Collected here are 7 crystals that contain sulfur together with their density and volume per atom, as calculated in VASP 6.6.1 with PBEsol.

```json
[
  {"crystal": "TiS2 (CdI2 type)", "density (g/cm³)": 3.4, "volume per atom (Å³)": 18.31},
  {"crystal": "TiS (WC type)", "density (g/cm³)": 4.6, "volume per atom (Å³)": 14.34},
  {"crystal": "Mg3ZnS4 (I-42m)", "density (g/cm³)": 2.6, "volume per atom (Å³)": 21.69},
  {"crystal": "Sn2S3 (Pnma)", "density (g/cm³)": 4.7, "volume per atom (Å³)": 23.34},
  {"crystal": "SmS (zinc blende)", "density (g/cm³)": 4.7, "volume per atom (Å³)": 32.00},
  {"crystal": "WS2 (rutile)", "density (g/cm³)": 7.6, "volume per atom (Å³)": 17.99},
  {"crystal": "GeS (zinc blende)", "density (g/cm³)": 3.2, "volume per atom (Å³)": 26.89}
]
```

Among these crystals, TiS has the smallest volume per atom, 14.34 Å³, and SmS the largest, 32.00 Å³. Sorting the crystals by density leaves their volume per atom without any recognisable pattern. We use the relation that density equals the mean atomic mass divided by the volume per atom. If the mass is given in u and the volume in Å³, a factor of 1.6605 converts the quotient to g/cm³.